Using PBE in VASP 6.6.1, the lattice parameter b and lattice parameter a were calculated for 10 crystals of space group Fmmm that contain rhodium, and these values make up the table below. It should be said that the mean atomic mass does not come from the calculations but simply from the formula of each crystal. However, such calculations say nothing about whether all of these crystals can be made, and some exist only as theoretical structures.

```
crystal        b (Å)  a (Å)  mean atomic mass (u)
La2Ni2Rh3C4    10.37   5.24                    68
Ca2Cr2Rh3C4     9.87   5.29                    49
Dy5Fe2Rh12C10   9.08   5.30                    79
Ca2Co2Rh3B4     9.78   5.32                    50
Sr5Co2Rh12C10   9.58   5.47                    66
La3Co2Rh6B6     9.86   5.49                    72
Fe2Hg5Rh2       9.33   5.53                   147
In2Fe2Rh2Pb3    9.56   5.63                   130
Co2Rh2Pb5       9.73   5.69                   151
CrRh3Sn2Pb3     9.74   5.82                   136
```

The lattice parameter a ranges from 5.24 Å for La2Ni2Rh3C4, which has the smallest lattice parameter a, up to 5.82 Å for CrRh3Sn2Pb3, which has the largest lattice parameter a. In most cases, the crystals with a larger lattice parameter a are also the ones whose mean atomic mass is higher, so the two properties tend to rise together. One exception can be seen when comparing Ca2Co2Rh3B4 with La2Ni2Rh3C4. Although Ca2Co2Rh3B4 has the larger lattice parameter a (5.32 Å against 5.24 Å), its mean atomic mass of 50 u is lower than that of La2Ni2Rh3C4, which is 68 u.